Results for crystals with the antifluorite structure: bulk modulus, Debye temperature and maximum zone-centre phonon frequency without LO shift

The values below were calculated, not measured. They cover bulk modulus, Debye temperature and maximum zone-centre phonon frequency without LO shift for 9 crystals with the antifluorite structure and were obtained with LDA in SIESTA 5.4.2.

```
crystal  bulk modulus (GPa)  elastic Debye temperature (K)  max. phonon at Γ, no LO shift (cm⁻¹)
Mg2Cu                 47.49                         219.27                                241.03
Mg2Pd                 64.96                         273.85                                272.01
Li2O                  85.83                         972.86                                563.10
Ga2Pd                114.93                         200.74                                187.30
Zn2Si                 94.23                         280.53                                268.57
In2Pd                 96.90                         216.23                                158.83
Al2Co                131.20                         488.66                                345.40
In2Cd                 49.17                          99.38                                129.82
Al2Pt                133.76                         293.13                                308.57
```

- At the top of the range in maximum zone-centre phonon frequency without LO shift stood Li2O with 563.10 cm⁻¹, and at the bottom In2Cd with 129.82 cm⁻¹.
- In most pairs of crystals, the one with the higher Debye temperature also had the higher maximum zone-centre phonon frequency without LO shift.
- The comparison of Zn2Si with Mg2Pd ran the other way. With 280.53 K against 273.85 K, Zn2Si had the higher Debye temperature, yet its maximum zone-centre phonon frequency without LO shift of 268.57 cm⁻¹ was lower than the 272.01 cm⁻¹ of Mg2Pd.